This section records the maximum zone-centre phonon frequency without LO shift and mean nearest-neighbour distance calculated for 8 crystals of four elements. All values came from MACE-MPA-0 calculations carried out in MACE.

| crystal | structure | max. phonon at Γ, no LO shift (cm⁻¹) | mean nearest-neighbour distance (Å) |
|---|---|---|---|
| MgCd2SnO4 | Pmm2 | 523.9 | 2.0958 |
| GeSnTeS | P4/mmm | 140.7 | 2.9523 |
| VW3Si4Ge4 | Imm2 | 308.5 | 2.6020 |
| La2AgSi2Pb | Imm2 | 300.1 | 2.7831 |
| HfTi2RuO8 | C2/m | 710.9 | 1.9886 |
| Ba6TeCN2 | P-6m2 | 352.3 | 2.8948 |
| NaAgBrCl | R3m | 153.7 | 2.8648 |
| Nb2W3C2N3 | P-6m2 | 469.1 | 2.1879 |

A smaller mean nearest-neighbour distance was usually found in the crystals whose maximum zone-centre phonon frequency without LO shift was higher. This tendency did not hold for Ba6TeCN2 and La2AgSi2Pb. Although Ba6TeCN2 had the higher maximum zone-centre phonon frequency without LO shift (352.3 cm⁻¹ against 300.1 cm⁻¹), its mean nearest-neighbour distance of 2.8948 Å was larger than the 2.7831 Å of La2AgSi2Pb. The largest mean nearest-neighbour distance in the table was that of GeSnTeS (2.9523 Å), and the smallest was that of HfTi2RuO8 (1.9886 Å).